Computed volume per atom, density and density of states near the Fermi level of crystals that contain zirconium

The values of volume per atom, density and density of states near the Fermi level in the table come from PBEsol calculations in GPAW 26.7.0 on 8 crystals that contain zirconium. Unlike the other columns, the mean atomic mass depends only on the formula.

| crystal | volume per atom (Å³) | mean atomic mass (u) | density (g/cm³) | DOS within 0.2 eV of the Fermi level (states/eV per atom) |
|---|---|---|---|---|
| ZrTaSi4 (F222) | 15.178 | 64 | 7.011 | 0.22 |
| Ca2ZrRuO6 (Fm-3m) | 12.480 | 37 | 4.902 | 0.27 |
| ZrWN (Cm) | 13.455 | 96 | 11.892 | 0.34 |
| ZrTa2N3 (P-3m1) | 10.853 | 83 | 12.626 | 0.36 |
| Zr2TiNiSi4 (Pm) | 15.597 | 50 | 5.341 | 0.54 |
| ZrC (R-3m) | 16.339 | 52 | 5.246 | 0.60 |
| Zr2AgPt (P4/mmm) | 18.790 | 121 | 10.724 | 1.01 |
| Zr6ZnCu (Pm-3) | 19.552 | 85 | 7.180 | 1.08 |

- Of all entries, ZrTa2N3 has the highest density, at 12.626 g/cm³, and Ca2ZrRuO6 has the lowest, at 4.902 g/cm³.
- Where the mean atomic mass is higher, the density is usually higher too.
- Zr2AgPt and ZrTa2N3 run against this tendency: Zr2AgPt has the higher mean atomic mass of the two (121 u against 83 u), yet its density, 10.724 g/cm³, is lower than that of ZrTa2N3, 12.626 g/cm³.
- Density divides mean atomic mass by volume per atom. For Zr2AgPt the volume per atom is 18.790 Å³, for ZrTa2N3 it is 10.853 Å³, and this extra room makes Zr2AgPt the less dense of the two even though its atoms are heavier.